Calculated density of states near the Fermi level and volume per atom of 16 crystals of four elements (rev-vdW-DF2, Quantum ESPRESSO 7.5). The mean atomic mass column comes from the formula alone.

| crystal | structure | DOS within 0.2 eV of the Fermi level (states/eV per atom) | mean atomic mass (u) | volume per atom (Å³) |
|---|---|---|---|---|
| NbWTe2Se2 | P3m1 | 0.57 | 114.98 | 23.8 |
| Y2AlAuSe5 | P3m1 | 0.14 | 88.51 | 24.7 |
| MgGe2SnTe5 | P3m1 | 0.62 | 102.92 | 28.4 |
| Cd2Si2P3I3 | Cm | 0.22 | 75.46 | 25.2 |
| Hf2Ge2SnC | P3m1 | 0.51 | 105.49 | 21.3 |
| NbSnSe3S | P3m1 | 0.56 | 80.10 | 22.7 |
| ReSnSe2S2 | P3m1 | 0.51 | 87.83 | 21.5 |
| ZnCdSeS | Amm2 | 0.22 | 72.21 | 20.8 |
| NbGe2AsTe5 | P3m1 | 0.51 | 105.68 | 26.9 |
| InBSbN | P3m1 | 0.31 | 65.35 | 16.9 |
| ScGeSbTe4 | R3m | 0.11 | 107.11 | 29.8 |
| MgNiN2Cl2 | Amm2 | 0.37 | 30.32 | 15.7 |
| ZrHfTe2Se2 | P-3m1 | 0.27 | 113.81 | 27.4 |
| Ge2SnPbTe5 | P3m1 | 0.52 | 123.24 | 30.5 |
| NbMo2Te4Se2 | P3m1 | 0.55 | 105.91 | 25.0 |
| CuGe2SnO5 | P3m1 | 0.25 | 45.28 | 14.7 |

A larger volume per atom tends to go with a higher mean atomic mass, with some exceptions. The trend does not hold for MgGe2SnTe5 and NbWTe2Se2. MgGe2SnTe5 has the larger volume per atom, 28.4 Å³ against 23.8 Å³, but its mean atomic mass is lower, 102.92 u against 114.98 u. The mean volume per atom is 27.4 Å³ among the 7 crystals that contain tellurium and 20.4 Å³ among the others. Calculations of this kind cannot tell whether each crystal can be made, and some of them exist only on paper.